**Calculated density of states near the Fermi level and work function: single layers that contain tellurium**

The following 6 single layers that contain tellurium are listed with their density of states near the Fermi level and work function, as calculated in VASP with optB86b-vdW. The crystal structures were relaxed beforehand with PBE+D3(BJ).

| crystal | DOS within 0.2 eV of the Fermi level (states/eV per atom) | work function (eV) |
|---|---|---|
| W4Te7Se | 0.2 | 4.489 |
| WTe2 | 0.2 | 4.538 |
| WMoTe4 | 0.2 | 4.601 |
| VTe2 | 0.7 | 4.701 |
| HfTaTe2S2 | 0.5 | 4.771 |
| ZrTeSe | 0.3 | 5.030 |

Crystals with a higher density of states near the Fermi level mostly have a larger work function as well. One exception: VTe2, with density of states near the Fermi level 0.7 states/eV per atom, has a work function of 4.701 eV, while ZrTeSe, with density of states near the Fermi level 0.3 states/eV per atom, has 5.030 eV. So VTe2 has the higher density of states near the Fermi level but its work function is smaller. Of the crystals listed, 3 contain tungsten. Their mean density of states near the Fermi level is 0.2 states/eV per atom, against 0.5 states/eV per atom for the others.